### Computed maximum shift of a host atom and defect formation energy for point defects in crystals that contain thallium

For 14 point defects in crystals that contain thallium I ran MACE-MPA-0 calculations in MACE to get the maximum shift of a host atom and defect formation energy. The values are in the table.

| crystal | crystal structure | defect | max. shift of a host atom (Å) | defect formation energy (eV) |
|---|---|---|---|---|
| Tl | hcp | O interstitial, −1% biaxial strain in the (0001) plane, cell of 37 atoms | 0.07 | -1.4 |
| Li5Tl2 | R-3m | Li vacancy (site 1 of 3), cell of 27 atoms | 0.16 | 0.7 |
| Y3ZnTlP4 | P-43m | Zn vacancy, cell of 35 atoms | 0.18 | 1.3 |
| LaTlSe2 | R-3m | La vacancy, cell of 27 atoms | 0.36 | 6.9 |
| Ba2LaTlCu2O7 | Pmm2 | O vacancy (site 4 of 4), cell of 25 atoms | 0.37 | 2.3 |
| Tl2Pt10AsP | Pmmm | Pt interstitial, cell of 29 atoms | 0.37 | 2.3 |
| TlGeI3 | Cmcm | I vacancy (site 2 of 2), cell of 29 atoms | 0.38 | 1.5 |
| Tl2SnAs2S6 | P-3 | S-on-Tl antisite, cell of 33 atoms | 0.43 | 1.7 |
| KTlI2 | P4/mmm | Cu interstitial, cell of 33 atoms | 0.45 | 0.9 |
| Tl3Br2Cl | P-6m2 | Tl interstitial, −2.4% biaxial strain in the (0001) plane, cell of 25 atoms | 0.55 | 0.8 |
| Ti5TlSe8 | C2/m | Ti vacancy (site 3 of 3), cell of 27 atoms | 0.55 | 2.1 |
| Tl3ICl2 | P-6m2 | Tl vacancy (7-fold site), cell of 23 atoms | 0.70 | 1.6 |
| Tl3AsSe3 | R3m | Se interstitial, cell of 29 atoms | 0.89 | 0.6 |
| Tl2HgSiTe4 | I-42m | H interstitial, cell of 33 atoms | 1.02 | 0.4 |

- Of all rows, the La vacancy in LaTlSe2 shows the highest defect formation energy, at 6.9 eV. The lowest defect formation energy belongs to the O interstitial in Tl, at -1.4 eV.
- I checked whether the defect formation energy tracks the maximum shift of a host atom, and in this set it does not in any clear way.
- Taking only the 3 crystals that contain selenium, I get a mean defect formation energy of 3.2 eV. The others give 1.1 eV.

These are neutral defects, and their energies assume atoms are exchanged with the pure elements.